Entries: 7 crystals that contain zinc. Columns: formation energy, density and density of states near the Fermi level, as calculated with optB88-vdW in VASP 6.6.1.

| crystal | structure | formation energy (eV/atom) | density (g/cm³) | DOS within 0.2 eV of the Fermi level (states/eV per atom) |
|---|---|---|---|---|
| ZnSnB4 | Pmmm | 0.50 | 5.73 | 0.25 |
| ZnPtGe2 | P-3m1 | -0.18 | 8.98 | 0.42 |
| ZnPtSn2 | P-3m1 | -0.31 | 9.45 | 0.42 |
| ZnAgSi | P-6m2 | 0.28 | 6.45 | 0.23 |
| ZnRuAs2 | R3m | 0.14 | 5.97 | 0.77 |
| Zn3Pt | P-6m2 | -0.19 | 10.71 | 0.37 |
| Zn2N | R-3m | 0.28 | 6.37 | 0.29 |

The density is highest for Zn3Pt and lowest for ZnSnB4, at 10.71 g/cm³ and 5.73 g/cm³. Where the formation energy is higher, the density is lower in most cases.

Not every pair follows this. For ZnAgSi the formation energy is 0.28 eV/atom, for ZnRuAs2 it is 0.14 eV/atom, yet the density of ZnAgSi, at 6.45 g/cm³, is higher than the 5.97 g/cm³ of ZnRuAs2. Averaged over the 3 crystals that contain platinum, the density is 9.71 g/cm³, against 6.13 g/cm³ for the remaining ones.